None of the values in this table are measured. The band gaps of these 10 crystals of space group P4mm that contain tin come from r2SCAN calculations carried out in VASP. Before these calculations, the structures had been relaxed with PBE, which is not the method used for the values here. The mean atomic mass in the table is not a calculated result. It follows directly from the chemical formula.

```
crystal       band gap (eV)  mean atomic mass (u)
La2Pd3IrSn4             0.0                126.41
CeTi2Sn2Sb              0.0                 99.17
AlCoRuSn                0.0                 76.42
BaZrNbSnO6              0.0                 53.62
InAg9SnSb               0.0                110.51
Cs2Sn2Br3Cl3            0.9                 84.93
HfTi2Sn3O9              1.2                 51.62
Ti2SnPb3O9              1.6                 65.34
ZrTiSn2O6               1.9                 47.25
Sr2TiSnO6               3.2                 43.78
```

The 5 crystals that contain oxygen have a mean band gap of 1.6 eV. For the others the mean is 0.2 eV. A larger band gap usually goes with a lower mean atomic mass in this table. This is a tendency, and it has exceptions. Cs2Sn2Br3Cl3 and BaZrNbSnO6 run against this: Cs2Sn2Br3Cl3 has the larger band gap (0.9 eV against 0.0 eV), yet its mean atomic mass is higher (84.93 u against 53.62 u).